Calculated longitudinal speed of sound, elastic constant C33 and shear modulus for 9 crystals that contain zinc (PET-OMAD-S, UPET).

```
crystal       structure  longitudinal speed of sound (km/s)  C33 (GPa)  shear modulus (GPa)
Zn4BeS5           I-4m2                                5.74      115.3                 38.2
MgZn4S5             R3m                                5.39      131.8                 28.5
Zn2CdS3           I-4m2                                4.85       94.5                 26.9
ZnBe2Cd3Se5S       P3m1                                4.17      135.2                 22.6
Mg2Zn2CdSe5       I-4m2                                4.12       70.2                 18.2
ZnGeSb2           I-42d                                3.83       71.5                 24.8
Zn4CdTe5            R3m                                3.58       86.8                 20.6
ZnIn2Te4            I-4                                2.97       39.0                 16.2
TaZnSb2             R3m                                2.57       78.4                  1.7
```

- Of all entries, Zn4BeS5 shows the highest longitudinal speed of sound (5.74 km/s) and TaZnSb2 the lowest (2.57 km/s).
- Most crystals with a higher longitudinal speed of sound have a higher shear modulus too, but the trend is not strict.
- Against the trend, ZnBe2Cd3Se5S has a shear modulus of 22.6 GPa, lower than the 24.8 GPa of ZnGeSb2, even though its longitudinal speed of sound of 4.17 km/s is higher than the 3.83 km/s of ZnGeSb2.
- Mean longitudinal speed of sound: 5.04 km/s for the 4 crystals that contain sulfur, 3.41 km/s for the rest.